### A data brief on films with (11-20) faces: band gap and electron affinity

The table below gives the band gap and electron affinity of 8 films with (11-20) faces, calculated with PBEsol in VASP 6.6.1.

```
crystal,crystal structure,film,band gap (eV),electron affinity (eV)
Al2InPN2(11-20),P3m1,6.9 Å,0.515,4.50
B3BiSbAs(11-20),P3m1,3.7 Å,0.841,4.02
ZrHgS3(11-20),R-3c,9.9 Å,1.026,5.13
Al3Ga2AsP4(11-20),R3m,7.8 Å,1.151,4.36
Mg2AsI(11-20),R3m,8.8 Å,1.330,3.80
Al3Ga2Sb4P(11-20),R3m,4.2 Å,1.382,3.76
AlTlAsP(11-20),P3m1,4.1 Å,1.634,3.88
Mg3ZnS4(11-20),R-3m,3.6 Å,3.148,3.19
```

At 5.13 eV, the electron affinity of ZrHgS3(11-20) is the largest in the set. At the other end is Mg3ZnS4(11-20), with 3.19 eV. In most cases, a crystal whose band gap is larger has a smaller electron affinity. For ZrHgS3(11-20) and Al2InPN2(11-20), the relation is reversed. The band gap of ZrHgS3(11-20) is larger (1.026 eV against 0.515 eV), but its electron affinity is larger (5.13 eV against 4.50 eV).